Here are 12 crystals of the NiAs type together with their volume per atom, Fermi velocity and lattice parameter c. These values are calculated, not measured: the method is LDA, and the program is the unnamed code.

| crystal | volume per atom (Å³) | mean Fermi velocity (×10⁵ m/s) | c (Å) |
|---|---|---|---|
| BaGe | 33.8 | 4.3 | 9.594 |
| GaBi | 24.9 | 9.0 | 7.253 |
| NbTe | 20.5 | 4.6 | 7.367 |
| SiGe | 17.2 | 11.9 | 5.861 |
| NbSe | 17.0 | 5.0 | 6.940 |
| NbS | 14.9 | 5.5 | 6.557 |
| TiS | 13.9 | 2.8 | 6.348 |
| NiAs | 13.5 | 5.6 | 4.897 |
| CoAs | 12.9 | 5.0 | 4.904 |
| CoGe | 12.8 | 5.2 | 5.007 |
| TaC | 11.3 | 4.7 | 5.489 |
| VC | 8.9 | 2.8 | 5.059 |

There is a clear tendency here: where the volume per atom is larger, the lattice parameter c is usually larger too. An exception appears with NiAs and TaC. Although NiAs has the larger volume per atom (13.5 Å³ against 11.3 Å³), its lattice parameter c of 4.897 Å is smaller than the 5.489 Å of TaC. Likewise, compare SiGe with NbS. Although SiGe has the larger volume per atom of the two (17.2 Å³ against 14.9 Å³), its lattice parameter c is smaller (5.861 Å against 6.557 Å). A simple case is NbS 14.9 Å³, NbSe 17.0 Å³, NbTe 20.5 Å³. Moving down the group, the volume per atom increases at every step.